# Bromine-doped crystals: calculated distance to the site's neighbours and substitution energy

The distance to the site's neighbours and substitution energy of 17 bromine-doped crystals are tabulated below. I obtained them from calculations with PET-OMat-S+D3(BJ), carried out in UPET.

| crystal | crystal structure | defect | mean distance to neighbours (Å) | substitution energy (eV) |
|---|---|---|---|---|
| CdSe | rock salt | Br-doped, cell of 32 atoms | 2.941 | -0.773 |
| AgI | wurtzite | Br-doped, cell of 36 atoms | 2.721 | -0.094 |
| HfSnSe3S | P3m1 | Br-doped, cell of 24 atoms | 2.886 | -0.212 |
| CdTe | P3_121 | Br-doped, cell of 24 atoms | 3.016 | -0.627 |
| BiSbTeSe2 | R3m | Br-doped, cell of 35 atoms | 3.038 | -0.547 |
| Sn2Se3S | P2/m | Br-doped, cell of 24 atoms | 2.919 | -0.486 |
| SbSeI | Pnma | Br-doped, cell of 24 atoms | 2.970 | -0.036 |
| MoTeS | – | Br-doped, sheet, cell of 36 atoms | 2.573 | -0.164 |
| In4TeSe2S | P3m1 | Br-doped, cell of 32 atoms | 2.851 | 0.006 |
| Sb4Te3Se3 | Pm | Br-doped, cell of 40 atoms | 3.200 | -0.854 |
| CdS | wurtzite | Br-doped, cell of 36 atoms | 2.846 | 0.206 |
| InTe | – | Br-doped, sheet, cell of 36 atoms | 2.906 | -0.691 |
| MgZnSe2 | R-3m | Br-doped, cell of 52 atoms | 2.857 | -0.709 |
| Mo4TeSe4S3 | Cm | Br-doped, cell of 24 atoms | 2.575 | 0.498 |
| HfSnSeS3 | P3m1 | Br-doped, cell of 24 atoms | 2.778 | 0.172 |
| Bi3SbTe6 | R3m | Br-doped, cell of 30 atoms | 3.089 | -0.726 |
| GaIn3Se4 | P3m1 | Br-doped, cell of 32 atoms | 2.812 | -0.017 |

In general, a higher substitution energy goes with a smaller distance to the site's neighbours in this set, with some exceptions. An example against the trend: Br-doped SbSeI has a higher substitution energy than Br-doped MgZnSe2, -0.036 eV compared with -0.709 eV, and still a larger distance to the site's neighbours, 2.970 Å compared with 2.857 Å. Of all entries, Br-doped Mo4TeSe4S3 shows the highest substitution energy (0.498 eV), while Br-doped Sb4Te3Se3 shows the lowest substitution energy (-0.854 eV). Taking only the 7 crystals that contain sulfur, I get a mean substitution energy of 0.003 eV, compared with -0.507 eV for all other entries.